The following table holds the density of states near the Fermi level, substitution energy and maximum atomic spin moment of 8 point defects in crystals that contain nickel. The values come from calculations in Quantum ESPRESSO with PBEsol.

<table>
<tr><th>crystal</th><th>crystal structure</th><th>defect</th><th>DOS within 0.4 eV of the Fermi level (states/eV per atom)</th><th>substitution energy (eV)</th><th>max. spin moment of an atom (μB)</th></tr>
<tr><td>MnNiSb</td><td>half-Heusler</td><td>Pd-doped, cell of 24 atoms</td><td>0.3</td><td>0.0</td><td>3.58</td></tr>
<tr><td>MnAl2Ni3</td><td>P4/mmm</td><td>Pd-doped, cell of 24 atoms</td><td>0.6</td><td>−0.3</td><td>3.33</td></tr>
<tr><td>Ni</td><td>fcc</td><td>Mn-doped, cell of 27 atoms</td><td>1.4</td><td>−0.4</td><td>2.91</td></tr>
<tr><td>Fe2CoNi</td><td>Pmm2</td><td>Pt-doped, cell of 24 atoms</td><td>1.0</td><td>−0.3</td><td>2.61</td></tr>
<tr><td>Fe2Ni</td><td>CdI2 type</td><td>Cu-doped, cell of 27 atoms</td><td>1.2</td><td>0.4</td><td>2.49</td></tr>
<tr><td>NiCu</td><td>P4/mmm</td><td>Co-doped, cell of 32 atoms</td><td>1.4</td><td>0.4</td><td>1.79</td></tr>
<tr><td>AlCo2Ni</td><td>I4/mmm</td><td>Cu-doped, cell of 32 atoms</td><td>1.2</td><td>0.5</td><td>1.24</td></tr>
<tr><td>NiPt</td><td>P4/mmm</td><td>Au-doped, cell of 32 atoms</td><td>1.4</td><td>0.5</td><td>0.75</td></tr>
</table>

Across the table, the substitution energy mostly decreases as the maximum atomic spin moment increases. Pd-doped MnNiSb and Mn-doped Ni depart from this tendency. The maximum atomic spin moment of Pd-doped MnNiSb is larger (3.58 μB against 2.91 μB), but its substitution energy is higher (0.0 eV against −0.4 eV). In the table, the maximum atomic spin moment of Pd-doped MnNiSb (3.58 μB) is the largest, and that of Au-doped NiPt (0.75 μB) the smallest. Defect energies are given for neutral defects, with atoms exchanged with the pure elements.